Values of outward shift of the neighbours and maximum shift of a host atom are given for 6 point defects in crystals that contain indium. All were calculated with MACE-MPA-0 in MACE 0.3.16.

| crystal | crystal structure | defect | mean outward shift of neighbours (Å) | max. shift of a host atom (Å) |
|---|---|---|---|---|
| GaInBiAs | R3m | As-on-Bi antisite, cell of 28 atoms | -0.186 | 0.194 |
| AlGa6InN8 | Cm | Al-on-Ga antisite (site 1 of 6), cell of 32 atoms | -0.048 | 0.063 |
| Ti2InC | P6_3/mmc | C vacancy, cell of 31 atoms | 0.063 | 0.067 |
| Ga5In2As7 | Cm | In-on-As antisite (site 2 of 7), cell of 28 atoms | 0.106 | 0.146 |
| Al2Ga3InN6 | Pm | Ga vacancy (site 1 of 3), cell of 23 atoms | 0.228 | 0.458 |
| AlGaIn2O6 | Cm | O vacancy (site 2 of 6), cell of 29 atoms | 0.767 | 0.887 |

The table shows a tendency for the maximum shift of a host atom to be larger in crystals whose outward shift of the neighbours is larger. Against the trend, the C vacancy in Ti2InC, although its outward shift of the neighbours (0.063 Å) is larger than that of the As-on-Bi antisite in GaInBiAs (-0.186 Å), has a maximum shift of a host atom of 0.067 Å, which is smaller than the 0.194 Å of the As-on-Bi antisite in GaInBiAs. Across the table, the outward shift of the neighbours ranges from -0.186 Å for the As-on-Bi antisite in GaInBiAs to 0.767 Å for the O vacancy in AlGaIn2O6.